For 17 films with (100) faces, ionisation energy and electron affinity were calculated with VASP 6.6.1 at the PBEsol level, and the results are collected below.

```
crystal         crystal structure                     film  ionisation energy (eV)  electron affinity (eV)
HfSiO4(100)                P4/nbm                    5.0 Å                   7.479                     3.0
Ta2O5(100)                   Pmmn                    9.6 Å                   6.142                     3.9
Mg2Si2SO5(100)                  –   12 Å, S at the surface                   5.864                     3.4
ZrHfSe4(100)                I-4m2                   10.5 Å                   5.778                     5.3
CdHg4S5(100)                 Imm2                    6.2 Å                   5.583                     4.6
KLiZnS2(100)                I-4m2                    7.8 Å                   5.423                     2.8
BaAl2Te4(100)                I422                   12.7 Å                   5.412                     3.6
GaInAs2(100)               Pmn2_1                    4.1 Å                   5.407                     3.7
PtSnTe4(100)                 C2/m                    5.5 Å                   4.964                     4.9
Ga5As2P3(100)                  C2                   17.5 Å                   4.904                     3.9
Cd2TeSe(100)               P4/nmm                    4.2 Å                   4.664                     4.1
KAg2SbTe4(100)              I-42m                   18.3 Å                   4.578                     4.2
BaCu2PbO3(100)                  –  13 Å, Pb at the surface                   4.443                     3.5
In5Bi2P3(100)               I-4m2                    8.8 Å                   4.315                     4.2
Mg3Zn2O5(100)                C2/m                    8.7 Å                   4.181                     4.1
RbAuO2(100)                  Cmcm                    4.7 Å                   3.240                     1.7
Sc2AlN3(100)               Cmc2_1                    5.3 Å                   2.904                     2.1
```

At 5.3 eV, the electron affinity of ZrHfSe4(100) is the largest in the set, while RbAuO2(100) comes lowest with 1.7 eV. Across these crystals, ionisation energy does not follow electron affinity in any obvious way.